### Substitution energy, distance to the site's neighbours and change in volume per atom of silicon-doped crystals

Below are the substitution energy, distance to the site's neighbours and change in volume per atom of 12 silicon-doped crystals. The calculations used PET-MAD-S 1.6 as implemented in UPET.

| crystal | crystal structure | defect | substitution energy (eV) | mean distance to neighbours (Å) | change in volume (%) |
|---|---|---|---|---|---|
| In3SbAs2 | Cm | Si-doped, cell of 24 atoms | 1.0 | 2.4906 | -1.8 |
| Li4ZnAg2Ge | R3m | Si-doped, cell of 32 atoms | 0.2 | 2.6507 | -0.7 |
| Y2ScInN4 | I-4m2 | Si-doped, cell of 32 atoms | -0.3 | 2.2190 | -0.5 |
| ThGa2 | P6/mmm | Si-doped, −0.75% biaxial strain in the (0001) plane, cell of 24 atoms | 0.1 | 2.4067 | -0.4 |
| InAlSb2 | R3m | Si-doped, +0.75% biaxial strain in the (0001) plane, cell of 28 atoms | 1.2 | 2.6595 | -0.2 |
| B2PN | P3m1 | Si-doped, cell of 36 atoms | 2.3 | 1.9279 | -0.2 |
| Li2Ga2InAs | P3m1 | Si-doped, cell of 36 atoms | 0.6 | 2.6620 | 0.1 |
| AlP | NiAs type | Si-doped, cell of 48 atoms | 1.9 | 2.5843 | 0.5 |
| Al2SbP | Ima2 | Si-doped, cell of 32 atoms | 1.8 | 2.4384 | 0.7 |
| Nb5C2N3 | P-6m2 | Si-doped, cell of 40 atoms | 2.6 | 2.3995 | 2.4 |
| Hf3Nb3Al2C4 | P-3m1 | Si-doped, cell of 36 atoms | 2.3 | 2.4244 | 2.5 |
| Al2PN | R-3m | Si-doped, cell of 28 atoms | 3.6 | 2.4843 | 9.1 |

The substitution energy is highest for Si-doped Al2PN, at 3.6 eV, and lowest for Si-doped Y2ScInN4, at -0.3 eV. The substitution energy and the change in volume per atom tend to rise together: a higher substitution energy usually comes with a larger change in volume per atom. Si-doped In3SbAs2 and Si-doped ThGa2 go against this tendency. Si-doped In3SbAs2 has the higher substitution energy (1.0 eV against 0.1 eV), yet its change in volume per atom is smaller: -1.8 % against -0.4 %. Averaged over the 4 crystals that contain phosphorus, the substitution energy is 2.4 eV. For the rest it is 1.0 eV. The defects are neutral. Their energies refer to atoms exchanged with the pure elements.